Status of the work function and density of states near the Fermi level calculations for films with (010) faces

So far I have finished 8 films with (010) faces. The table shows their work function and density of states near the Fermi level, all calculated with optB88-vdW in CP2K 2026.2. For the structures I used geometries previously relaxed with r2SCAN.

```
crystal         crystal structure    film  work function (eV)  DOS within 0.2 eV of the Fermi level (states/eV per atom)
AgW3(010)                    Immm   8.8 Å               5.131                                                       0.83
WP2(010)                     C2/m   6.3 Å               5.116                                                       0.58
Nb2Mo3(010)                  C2/m  13.5 Å               4.718                                                       0.77
VWSi4(010)                   Cmmm  11.7 Å               4.472                                                       0.58
HfNb2MoC4(010)               C2/m   4.7 Å               4.322                                                       0.62
ZrWSi2(010)                Pmc2_1   5.0 Å               4.087                                                       0.32
ZrTiN2(010)                  C2/m   7.8 Å               3.414                                                       0.56
Ti3MoN2(010)                 Imm2   4.1 Å               3.392                                                       1.00
```

The work function ranges from 3.392 eV for Ti3MoN2(010) to 5.131 eV for AgW3(010). Knowing the work function of a crystal here tells me little about its density of states near the Fermi level. For the 4 entries that contain tungsten, I get a mean work function of 4.702 eV. The other crystals give a mean of 3.962 eV. ZrTiN2(010) and Ti3MoN2(010) have nearly the same work function (3.414 eV and 3.392 eV), yet their density of states near the Fermi level differs clearly, at 0.56 states/eV per atom against 1.00 states/eV per atom.